**Young's modulus, bulk modulus and volume per atom for a set of crystals of space group P-43m**

The table lists 9 crystals of space group P-43m together with their Young's modulus, bulk modulus and volume per atom, calculated with PET-OMAD-S in UPET. No calculation enters the mean atomic mass, which is given by the formula of each crystal.

| crystal | Young's modulus (GPa) | bulk modulus (GPa) | volume per atom (Å³) | mean atomic mass (u) |
|---|---|---|---|---|
| Zn3HgTe4 | 52.08 | 47.60 | 29.562 | 113.4 |
| ZnHg3Se4 | 46.30 | 53.74 | 27.027 | 122.9 |
| Zn3BeTe4 | 69.37 | 51.75 | 26.456 | 89.4 |
| Zn4Te3S | 64.15 | 53.52 | 25.636 | 84.5 |
| Cd4SeS3 | 42.73 | 57.86 | 25.545 | 78.1 |
| Si4GeSn3 | 81.97 | 61.46 | 25.404 | 67.6 |
| In7Au4Sb | 36.76 | 70.18 | 23.574 | 142.8 |
| Mg7CdSi4 | 92.34 | 53.35 | 21.029 | 32.9 |
| Mg4HfN4 | 181.17 | 133.27 | 13.001 | 36.9 |

Crystals with a higher mean atomic mass tend to have a lower Young's modulus. An exception is Zn3HgTe4 compared with Cd4SeS3. Although Zn3HgTe4 has the higher mean atomic mass, 113.4 u against 78.1 u, its Young's modulus of 52.08 GPa is higher than the 42.73 GPa of Cd4SeS3. The highest Young's modulus in the table belongs to Mg4HfN4, with 181.17 GPa, and the lowest to In7Au4Sb, with 36.76 GPa.